Calculations with MACE at the MACE-MPA-0 level have now been completed for 17 crystals of three elements, and the table gives their maximum zone-centre phonon frequency without LO shift, Debye temperature and elastic constant C33.

```
crystal     structure  max. phonon at Γ, no LO shift (cm⁻¹)  elastic Debye temperature (K)  C33 (GPa)
Ca4BiAs          I4mm                                209.90                            258      84.44
Ga3AlN4          P3m1                                744.30                            644     353.18
LuGa3O6            R3                                630.57                            461     251.99
TiMoN           I-4m2                                592.38                            491     173.73
NiCu2Ag           R3m                                239.53                            312     204.92
Co2Ni3Si10     I4/mmm                                359.76                            513     237.87
CoNi2Cu           R3m                                271.32                            460     344.85
Hf2VCo         P4/mmm                                199.88                            287     221.64
NbCr3N4        P4/mmm                                467.23                            448     289.12
AlGa4As5          I-4                                325.15                            307      96.21
TaAl2Ir         I-4m2                                326.45                            303     253.89
NbMnP2          P-3m1                                324.43                            530     297.28
SbBrO2         P4/mmm                                739.13                            384     113.57
SrCd2Bi2        P-3m1                                101.19                            104      51.16
InB4Sb5           R3m                                492.15                            259      99.46
Mg4Ta2S9        P-3c1                                402.11                            244     118.51
LiAlS2           P3m1                                559.58                            370      66.40
```

In general, the elastic constant C33 is higher where the Debye temperature is higher, with some exceptions. Against this trend, TiMoN has a higher Debye temperature than TaAl2Ir (491 K and 303 K), but its elastic constant C33 of 173.73 GPa is lower than the 253.89 GPa of TaAl2Ir.

LiAlS2 and Mg4Ta2S9 also go against the tendency. Although the Debye temperature of LiAlS2 is higher (370 K against 244 K), its elastic constant C33 of 66.40 GPa is lower than the 118.51 GPa found for Mg4Ta2S9. Of the crystals listed, 3 contain nitrogen. Their mean Debye temperature is 528 K, while the remaining ones average 342 K. Close in Debye temperature, at 307 K and 303 K, AlGa4As5 and TaAl2Ir still lie well apart in elastic constant C33, with 96.21 GPa and 253.89 GPa. The highest Debye temperature in the table belongs to Ga3AlN4, at 644 K, and the lowest to SrCd2Bi2, at 104 K.